In the table, calculated values of the maximum zone-centre phonon frequency without LO shift, density, Young's modulus and lattice parameter a are given for 16 crystals of space group Fmmm that contain tungsten. The calculations were performed with UPET at the PET-OMAD-S level.

```
crystal	max. phonon at Γ, no LO shift (cm⁻¹)	density (g/cm³)	Young's modulus (GPa)	a (Å)
NbW2Mo2Si10	405.51	7.64	366.1	4.542
VW2Si6	432.82	8.26	378.0	4.500
NbW2Si6	397.16	8.47	354.6	4.559
Mg3W2	281.43	8.47	139.5	3.374
W2MoSi6	421.63	8.74	394.8	4.524
TaW2Si6	402.15	9.66	363.9	4.558
Nb3W2	197.61	12.82	156.9	3.196
Nb2W3	205.34	14.95	209.3	3.181
Ta2WMo2	223.64	15.06	196.6	3.176
Ti2W5	243.48	15.35	205.3	3.149
VW2	267.66	15.59	257.0	3.105
VW4	271.17	17.17	284.5	3.126
AlW6	343.84	17.26	271.1	3.163
TiW6	243.50	17.39	256.8	3.152
TaW2	179.72	18.67	242.1	3.182
TaW6	202.66	19.11	283.3	3.167
```

The extremes of the maximum zone-centre phonon frequency without LO shift are given by VW2Si6 with 432.82 cm⁻¹ at the upper end and by TaW2 with 179.72 cm⁻¹ at the lower end. A higher maximum zone-centre phonon frequency without LO shift is, in most cases, accompanied by a higher Young's modulus.

A departure from this tendency is seen for Mg3W2 and TaW6. Although the maximum zone-centre phonon frequency without LO shift of Mg3W2 (281.43 cm⁻¹) is higher than that of TaW6 (202.66 cm⁻¹), its Young's modulus is lower, at 139.5 GPa against 283.3 GPa. When the crystals are divided according to whether they contain silicon, mean maximum zone-centre phonon frequencies without LO shift of 411.85 cm⁻¹ (for the 5 that do) and 241.82 cm⁻¹ (for the others) are found.